## Computed outward shift of the neighbours, density of states near the Fermi level and defect formation energy of selected point defects in crystals that contain carbon

Calculated values of outward shift of the neighbours, density of states near the Fermi level and defect formation energy for 11 point defects in crystals that contain carbon follow. Method: PBEsol. Program: unnamed code.

```
crystal    crystal structure                                                     defect  mean outward shift of neighbours (Å)  DOS within 0.4 eV of the Fermi level (states/eV per atom)  defect formation energy (eV)
Ge2Sn3C                 P3m1                         Ge-on-C antisite, cell of 24 atoms                                  0.29                                                        0.1                         -2.76
Si7C                    C2/m                 Si vacancy (site 1 of 7), cell of 31 atoms                                  0.08                                                        0.2                          1.92
Si5Ge3C2                  Cm                 Ge vacancy (site 2 of 3), cell of 29 atoms                                 -0.37                                                        0.2                          1.46
Zr2CN                 P4/mmm                                N vacancy, cell of 31 atoms                                  0.09                                                        0.2                          3.64
ZrTaC2                  R-3m                        Zr-on-Ta antisite, cell of 28 atoms                                  0.05                                                        0.3                         -0.33
HfTaNb2C4               P4mm                        Hf-on-Ta antisite, cell of 32 atoms                                  0.03                                                        0.3                         -0.75
HfTa2NbC4               C2/m  C vacancy (next to 1 Hf, 2 Nb and 3 Ta), cell of 31 atoms                                  0.09                                                        0.3                          0.53
NbW2Mo2C5               P3m1                  W vacancy (site 2 of 2), cell of 39 atoms                                  0.10                                                        0.3                          6.28
Nb6BC3                  Amm2   B-on-C antisite (next to 1 C and 8 Nb), cell of 30 atoms                                 -0.01                                                        0.4                         -1.18
TaNbSi2C4               P3m1        C vacancy (next to 3 Si and 1 Ta), cell of 31 atoms                                 -0.11                                                        0.4                          1.79
Nb2AlC              P6_3/mmc                               Al vacancy, cell of 31 atoms                                 -0.01                                                        0.5                          3.41
```

Range of the defect formation energy: from -2.76 eV for the Ge-on-C antisite in Ge2Sn3C to 6.28 eV for the W vacancy in NbW2Mo2C5. In this set, the density of states near the Fermi level is no guide to the defect formation energy.

The defects considered are neutral, and atoms are exchanged with the pure elements.